We calculated the elastic constant C11 and density of 10 crystals that contain thallium with MACE-MPA-0, using MACE. The results are summarized in the table.

```
crystal	C11 (GPa)	density (g/cm³)
LaTlSe2 (R-3m)	64.0	6.29
Tl2ICl (P4/mmm)	23.4	5.77
MgTl2N2 (R-3m)	134.7	9.52
Zn3Tl2TeN2 (P6/mmm)	85.1	6.23
TlCuC2O6 (R-3)	91.0	5.58
Ti12TlCd2Sn (P-6m2)	142.6	6.47
YTl3 (Cu3Au type)	67.4	10.68
Sc2TlP3 (P-6m2)	117.8	5.11
LiTlSnAs2 (P-4m2)	22.0	5.11
La2TlCdAg4 (P4/mmm)	72.5	8.67
```

The density does not follow the elastic constant C11 in any clear way across this set.